## Computed minimum direct gap and mean nearest-neighbour distance across crystals that contain titanium

What follows is a table of minimum direct gap and mean nearest-neighbour distance for 9 crystals that contain titanium, computed with PBE+U in SIESTA. Unlike the other columns, the mean atomic mass follows from the formula alone.

```json
[
  {"crystal": "TiRuO3 (R3c)", "minimum direct gap (eV)": 0.6, "mean nearest-neighbour distance (Å)": 1.991, "mean atomic mass (u)": 39.39},
  {"crystal": "TiRuO3 (Cc)", "minimum direct gap (eV)": 0.8, "mean nearest-neighbour distance (Å)": 1.991, "mean atomic mass (u)": 39.39},
  {"crystal": "Ti2SnPbO6 (Fm-3m)", "minimum direct gap (eV)": 1.8, "mean nearest-neighbour distance (Å)": 2.159, "mean atomic mass (u)": 51.76},
  {"crystal": "TiSiO4 (Cmcm)", "minimum direct gap (eV)": 2.1, "mean nearest-neighbour distance (Å)": 1.689, "mean atomic mass (u)": 23.32},
  {"crystal": "SrTi2PbO6 (Pmm2)", "minimum direct gap (eV)": 2.3, "mean nearest-neighbour distance (Å)": 2.112, "mean atomic mass (u)": 48.65},
  {"crystal": "SrCaTi2O6 (Pmm2)", "minimum direct gap (eV)": 2.5, "mean nearest-neighbour distance (Å)": 2.104, "mean atomic mass (u)": 31.94},
  {"crystal": "BaSrHfTiO6 (Pmmm)", "minimum direct gap (eV)": 2.7, "mean nearest-neighbour distance (Å)": 2.189, "mean atomic mass (u)": 54.73},
  {"crystal": "HfTi2Pb3O9 (Cmm2)", "minimum direct gap (eV)": 2.8, "mean nearest-neighbour distance (Å)": 2.083, "mean atomic mass (u)": 69.32},
  {"crystal": "TiGeO4 (F-43m)", "minimum direct gap (eV)": 4.0, "mean nearest-neighbour distance (Å)": 1.776, "mean atomic mass (u)": 30.75}
]
```

TiGeO4 has the largest minimum direct gap here (4.0 eV), and TiRuO3 (R3c) the smallest (0.6 eV). For these crystals, knowing the minimum direct gap tells you little about the mean atomic mass.

Whether every crystal here can be made is not something these calculations show. Some are known only on paper.